For each of 17 point defects in crystals that contain aluminium, the table shows the outward shift of the neighbours and maximum shift of a host atom. These figures were computed with PBEsol, using VASP.

```
crystal,crystal structure,defect,mean outward shift of neighbours (Å),max. shift of a host atom (Å)
TiAl6W,C2/m,"Ti-on-Al antisite (next to 8 Al, 2 Ti and 2 W), cell of 24 atoms",0.006,0.1
MgAlInO4,R3m,"Mg-on-Al antisite, cell of 28 atoms",0.116,0.1
Al3As2P,Cc,"As vacancy (site 1 of 2), cell of 35 atoms",-0.233,0.6
TiNbAlC,P-6m2,"C-on-Al antisite (next to 6 Al and 6 Ti), +0.5% biaxial strain in the (0001) plane, cell of 32 atoms",-0.031,0.1
Al2Cu,Pmmm,"Al vacancy (next to 8 Al and 4 Cu), cell of 35 atoms",-0.059,0.2
Ti4AlGeC2,P-6m2,"Al vacancy, cell of 31 atoms",0.003,0.0
Zr3Ti2Al,R32,"Ti vacancy, cell of 23 atoms",0.002,0.3
Al2TeSe,–,"Te vacancy, sheet, cell of 35 atoms",-0.407,0.5
Al4GaInP6,C222,"P vacancy (next to 4 Al), cell of 23 atoms",-0.158,0.4
Al2RhRu,P4/mmm,"Rh vacancy, cell of 31 atoms",-0.033,0.0
Al5Sb3As2,I-4m2,"As vacancy, cell of 29 atoms",-0.352,0.5
Al4SbAs3,P3m1,"As vacancy (site 3 of 3), cell of 31 atoms",-0.373,1.1
Al2CoRu,P4/mmm,"Ru-on-Co antisite, cell of 32 atoms",0.026,0.0
YScAlInN4,P2/m,"Sc-on-Al antisite, cell of 32 atoms",0.067,0.1
Al4GaAs2P3,R3m,"As vacancy (next to 1 Al and 3 Ga), cell of 29 atoms",-0.296,0.4
GaAlP2,R3m,"Al-on-Ga antisite (site 1 of 2), −2.4% biaxial strain in the (0001) plane, cell of 32 atoms",0.005,0.0
ZnAlInO4,Imma,"Zn vacancy, cell of 27 atoms",0.144,0.2
```

At one end of the outward shift of the neighbours column stands the Zn vacancy in ZnAlInO4 with 0.144 Å. At the other end stands the Te vacancy in Al2TeSe with -0.407 Å. Crystals with a larger maximum shift of a host atom tend to have a smaller outward shift of the neighbours. The Zn vacancy in ZnAlInO4 and the Rh vacancy in Al2RhRu go against this. Although the Zn vacancy in ZnAlInO4 has the larger maximum shift of a host atom of the two (0.2 Å and 0.0 Å), its outward shift of the neighbours of 0.144 Å is larger than the -0.033 Å of the Rh vacancy in Al2RhRu. The tendency also fails for the Mg-on-Al antisite in MgAlInO4 and the Al vacancy in Ti4AlGeC2. With 0.1 Å against 0.0 Å, the Mg-on-Al antisite in MgAlInO4 has the larger maximum shift of a host atom, but its outward shift of the neighbours is larger: 0.116 Å compared with 0.003 Å for the Al vacancy in Ti4AlGeC2. Taken as a group, the 4 crystals that contain arsenic have a mean outward shift of the neighbours of -0.314 Å. The remaining crystals have a mean of -0.025 Å.